Defect formation energy and outward shift of the neighbours of oxygen vacancies

The table holds defect formation energy and outward shift of the neighbours for 10 oxygen vacancies. The values come from MACE-MPA-0 calculations run in MACE 0.3.16.

| crystal | crystal structure | defect | defect formation energy (eV) | mean outward shift of neighbours (Å) |
|---|---|---|---|---|
| Si3SnO8 | Immm | O vacancy (site 2 of 3), cell of 35 atoms | 4.296 | -0.175 |
| SiGe2SnO8 | P2 | O vacancy (site 4 of 4), cell of 23 atoms | 4.064 | -0.018 |
| Cu2O | Pn-3m | O vacancy, cell of 23 atoms | 2.328 | -0.352 |
| CuSnO2 | Pm | O vacancy (site 1 of 6), cell of 23 atoms | 2.587 | 0.119 |
| AlInCu2O4 | R-3m | O vacancy (next to 1 Cu), cell of 31 atoms | 4.343 | -0.351 |
| Ta2Zn3O8 | C2/c | O vacancy (site 4 of 4), cell of 25 atoms | 5.496 | -0.109 |
| ZrHf3O8 | P-4m2 | O vacancy (site 2 of 4), cell of 47 atoms | 4.391 | 0.139 |
| Al3GaO6 | R-3 | O vacancy, cell of 39 atoms | 6.387 | -0.034 |
| SiGeO4 | P-42_1m | O vacancy (next to 1 Ge and 2 Si), cell of 23 atoms | 5.257 | 0.042 |
| TiSi2O6 | C222 | O vacancy (next to 2 Si), cell of 35 atoms | 6.074 | -0.340 |

Sorting by outward shift of the neighbours gives no recognisable order in defect formation energy.

The defects are neutral, and their energies refer to atoms exchanged with the pure elements.